The table below holds the change in volume per atom and distance to the site's neighbours of 8 magnesium-doped crystals, obtained from MACE-MPA-0 calculations performed in MACE.

```
crystal      crystal structure                      defect  change in volume (%)  mean distance to neighbours (Å)
InTlTe2                 I4/mcm  Mg-doped, cell of 32 atoms                  2.43                           3.6044
Cu2ZnSnSe4                 I-4  Mg-doped, cell of 32 atoms                  1.67                           2.5842
Cu2O                     Pn-3m  Mg-doped, cell of 24 atoms                  0.92                           1.9139
Cu2AuAsS4                P-42m  Mg-doped, cell of 32 atoms                  0.79                           2.4571
AlRu                 CsCl type  Mg-doped, cell of 32 atoms                  0.78                           2.6645
Si2Ge3C                   P3m1  Mg-doped, cell of 24 atoms                  0.12                           2.5119
Al2PN                      R3m  Mg-doped, cell of 28 atoms                 -0.25                           2.0419
AlGa2In3Sb6               P3m1  Mg-doped, cell of 36 atoms                 -0.39                           2.7796
```

Mg-doped InTlTe2 has the largest change in volume per atom in the table at 2.43 %, while Mg-doped AlGa2In3Sb6 has the smallest at -0.39 %. Knowing the distance to the site's neighbours of a crystal in this table says little about its change in volume per atom. Averaged over the 3 crystals that contain aluminium, the change in volume per atom is 0.05 %. The remaining crystals average 1.19 %.